Below are 10 crystals of space group I-4m2. Their formation energy and maximum atomic spin moment come from calculations with PBE in Quantum ESPRESSO.

```
crystal    formation energy (eV/atom)  max. spin moment of an atom (μB)
HfVNiSi2                      -0.4982                              0.36
CdCu2O3                       -0.5547                              0.58
ZnCdNi4O8                     -0.8813                              0.76
FePdB2                        -0.1294                              0.96
ZrMnOsMo                      -0.0398                              1.59
MnCoB2                        -0.4158                              1.61
FeCoB2                        -0.3579                              1.65
MnMoN                         -0.2425                              2.26
Li2FeNiO4                     -1.4046                              2.82
LiHfFeO4                      -2.3880                              3.64
```

Looking at the formation energy and the maximum atomic spin moment together, we find no clear relation between them. The formation energy is highest for ZrMnOsMo, at -0.0398 eV/atom. It is lowest for LiHfFeO4, at -2.3880 eV/atom. We split the table into two groups. The 4 crystals that contain oxygen have a mean formation energy of -1.3072 eV/atom. The others average -0.2806 eV/atom.